This page collects calculated minimum direct gaps for 17 crystals that contain hafnium. The calculations were carried out in FLEUR at the PBEsol level. All structures had been relaxed beforehand, with PBE. The mean atomic mass column is obtained from the formula alone, not from the calculations.

```
crystal     structure  minimum direct gap (eV)  mean atomic mass (u)
Li2HfO3          C2/c                     4.38                 40.06
HfTi2SnO8        Imm2                     1.74                 43.41
SrMgHfTiO6       Pmmm                     2.10                 43.43
ZrHfGe2O8        C2/m                     1.33                 45.25
Zr3HfO8         P-4m2                     4.06                 48.35
HfZn4SnO8        P2/m                     1.48                 49.05
Rb2HfF6         P-3m1                     7.00                 51.49
ZrHfO4           Pmmn                     4.14                 55.62
ZrHfO4             Pc                     4.11                 55.62
BaHfMoO6        F-43m                     1.35                 56.42
HfSiC2         P6_3mc                     1.01                 57.65
HfSnO4           Pnc2                     2.70                 60.20
BaCaHf2O6      P4/mmm                     3.61                 63.04
Hf3SnO8         P-4m2                     2.41                 65.18
BaSrHf2O6      P4/mmm                     3.77                 67.79
HfPbO3            R3m                     2.93                 86.74
HfPbO3           Amm2                     2.78                 86.74
```

For Rb2HfF6, a minimum direct gap of 7.00 eV is calculated, which is the largest in the table. The smallest minimum direct gap is that of HfSiC2, 1.01 eV. Between mean atomic mass and minimum direct gap, no clear connection can be made out for these crystals. ZrHfO4 (Pmmn) and BaHfMoO6 are almost alike in mean atomic mass (55.62 u, 56.42 u) but clearly apart in minimum direct gap (4.14 eV, 1.35 eV).